I calculated the elastic constant C11, Debye temperature and lattice parameter a of 15 crystals of the Cu3Au type with SevenNet-0, using SevenNet 0.13.0, and the values are collected in the table below.

```
crystal  C11 (GPa)  elastic Debye temperature (K)  a (Å)
TiPt3       299.76                            248  3.953
TiAl3       121.18                            232  3.979
YIn3         63.28                            146  4.655
ThRh3       227.80                            228  4.140
HfAg3       124.82                            200  4.207
ZrZn3       138.57                            300  4.069
YPt3        218.47                            217  4.129
InPt3       230.85                            196  4.053
CoCu3       196.96                            333  3.610
FeNi3       218.58                            376  3.535
FePt3       307.29                            242  3.882
FePd3       191.74                            291  3.899
Zr3Ga       119.33                            178  4.362
Ni3Sn       226.62                            339  3.728
MnPd3       115.82                            256  3.934
```

- The spread in Debye temperature is set by FeNi3, at 376 K, and YIn3, at 146 K.
- I see a general trend: a higher Debye temperature usually comes with a smaller lattice parameter a.
- One case that goes against this is ZrZn3 and FePt3: ZrZn3 has the higher Debye temperature of the two (300 K against 242 K), yet its lattice parameter a of 4.069 Å is larger than the 3.882 Å of FePt3.
- ThRh3 is another exception: its Debye temperature is higher than that of InPt3 (228 K against 196 K), yet its lattice parameter a is larger (4.140 Å against 4.053 Å).
- The Debye temperature goes down with each heavier member of the group: FeNi3 376 K, FePd3 291 K, FePt3 242 K.
- If I take only the 3 crystals that contain iron, the Debye temperature averages 303 K. The others average 239 K.